The table below lists the surface energy, work function and mean nearest-neighbour distance of 10 films that contain carbon, as calculated with r2SCAN in the unnamed code.

| crystal | crystal structure | film | surface energy (J/m²) | work function (eV) | mean nearest-neighbour distance (Å) |
|---|---|---|---|---|---|
| Si2C(001) | Fd-3m | 8.1 Å | 0.7 | 3.98 | 1.99 |
| Si4C(010) | C2/m | 3.5 Å | 0.9 | 4.67 | 1.92 |
| NbC(001) | rock salt | 13.5 Å | 1.5 | 3.58 | 2.18 |
| HfTaNbC3(110) | I4mm | 6.7 Å | 1.6 | 3.29 | 2.18 |
| MoSiC2(11-20) | P6_3mc | 4.7 Å | 1.9 | 4.72 | 1.86 |
| Ti2Mo2CN(100) | I-4m2 | 6.4 Å | 2.1 | 3.98 | 2.01 |
| W2SiC(11-20) | P-6m2 | 5.9 Å | 2.7 | 4.35 | 2.17 |
| SiC(11-20) | R-3m | 7.7 Å | 2.8 | 4.95 | 1.69 |
| TaNbC2(010) | R-3m | 9.4 Å | 3.3 | 3.83 | 2.16 |
| Ta6C2N(11-20) | P312 | 10.8 Å | 3.7 | 3.65 | 2.11 |

For this set, the surface energy and the work function appear to be unrelated. Ta6C2N(11-20) shows the highest surface energy in the table (3.7 J/m²), while the lowest belongs to Si2C(001) (0.7 J/m²). Of the crystals in the table, 3 contain tantalum. Their mean surface energy is 2.9 J/m², and that of the others 1.8 J/m².